### Results: substitution energy, distance to the site's neighbours and change in volume per atom for point defects in crystals that contain gallium

Below are the substitution energy, distance to the site's neighbours and change in volume per atom for 11 point defects in crystals that contain gallium. All values are my own calculations, done with MACE-MPA-0 in MACE.

| crystal | crystal structure | defect | substitution energy (eV) | mean distance to neighbours (Å) | change in volume (%) |
|---|---|---|---|---|---|
| Al2GaInSb4 | Cm | Sn-doped, cell of 32 atoms | 0.564 | 2.87 | 1.25 |
| Ga2InSb2As | I-4m2 | Hf-doped, cell of 30 atoms | 0.828 | 2.77 | −0.43 |
| GaIn3As4 | P-43m | Sn-doped, cell of 32 atoms | 0.872 | 2.70 | 1.63 |
| GaAgTe2 | I-42d | Ti-doped, cell of 32 atoms | −0.143 | 2.67 | 0.33 |
| Ga2SbAs | P3m1 | Zn-doped, cell of 36 atoms | 0.091 | 2.57 | −0.34 |
| AlGa3Sb4 | P3m1 | As-doped, cell of 32 atoms | −0.205 | 2.55 | −1.24 |
| GaFeCo2 | Heusler | Al-doped, cell of 32 atoms | −0.448 | 2.48 | −0.09 |
| GaAlP2 | P-4m2 | Ge-doped, cell of 32 atoms | 1.216 | 2.40 | 0.05 |
| Ti4AlGaC2 | P-6m2 | Si-doped, cell of 32 atoms | 3.514 | 2.34 | 3.00 |
| GaInN2 | R-3m | Mg-doped, cell of 28 atoms | −2.526 | 2.30 | −2.07 |
| GaN | zinc blende | In-doped, cell of 32 atoms | 1.380 | 2.13 | 1.92 |

Sorting by change in volume per atom roughly sorts by substitution energy too, since larger changes in volume per atom tend to come with higher substitution energies. An exception is Ti-doped GaAgTe2: its change in volume per atom is larger than that of Hf-doped Ga2InSb2As (0.33 % against −0.43 %), yet its substitution energy is lower (−0.143 eV against 0.828 eV). Si-doped Ti4AlGaC2 has the largest change in volume per atom in the table, 3.00 %, and Mg-doped GaInN2 has the smallest change in volume per atom, −2.07 %.

For these energies the defects are neutral, and atoms are added or removed by exchange with the pure elements.